## Crystals of space group P6/mmm: elastic constant C44, shear modulus and transverse speed of sound

For 10 crystals of space group P6/mmm we have calculated the elastic constant C44, shear modulus and transverse speed of sound with PET-OMAD-S, and the runs were done in UPET 0.3.1. The results are tabulated below.

```
crystal	C44 (GPa)	shear modulus (GPa)	transverse speed of sound (km/s)
SrIn2	26.98	16.14	1.63
CaCu5	47.62	44.40	2.55
LaZn5	48.24	38.69	2.28
BaPd5	59.62	46.53	2.17
MgSc3B8	142.58	168.66	6.95
HfBe5	149.50	103.70	4.11
YZr3B8	208.41	193.90	5.72
NbB2	219.65	184.16	5.14
TaB2	222.19	182.02	3.83
VB2	234.85	234.10	6.68
```

There is a general tendency in the table for a higher shear modulus to go with a higher transverse speed of sound, although it does not hold for every pair. It does not hold for YZr3B8 against MgSc3B8: shear modulus 193.90 GPa against 168.66 GPa, but transverse speed of sound 5.72 km/s against 6.95 km/s, so the transverse speed of sound of YZr3B8 is lower. In the series VB2 6.68 km/s, NbB2 5.14 km/s, TaB2 3.83 km/s, only one element is swapped for the next one down its group, and the transverse speed of sound decreases at every step.